### Crystals of space group Cm: net spin moment per atom and volume per atom

For 6 crystals of space group Cm we computed the net spin moment per atom and volume per atom with PBEsol in the unnamed code, and the results are collected in the table. Unlike the other columns, the mean atomic mass needs no calculation. It follows from the formula.

\begin{tabular}{lrrr}
\hline
crystal & mean atomic mass (u) & net moment per atom (μB) & volume per atom (Å³) \\
\hline
NiCu4Ag3 & 79.6 & 0.0 & 13.36 \\
Mn2PCl & 44.1 & 0.0 & 14.38 \\
Mn5Fe5Si2B4 & 40.8 & 1.0 & 9.53 \\
Zn3CuO4 & 40.5 & 0.1 & 11.66 \\
TiTaV2O8 & 38.2 & 0.2 & 11.98 \\
CuSiO3 & 27.9 & 0.1 & 9.71 \\
\hline
\end{tabular}

There is a tendency in the table: a larger net spin moment per atom mostly comes with a smaller volume per atom. The tendency does not hold for TiTaV2O8 and CuSiO3. The net spin moment per atom of TiTaV2O8 is larger, 0.2 μB compared with 0.1 μB, but its volume per atom, 11.98 Å³, is larger than that of CuSiO3, 9.71 Å³. Mn2PCl has the largest volume per atom in the table, at 14.38 Å³, and Mn5Fe5Si2B4 has the smallest volume per atom, at 9.53 Å³.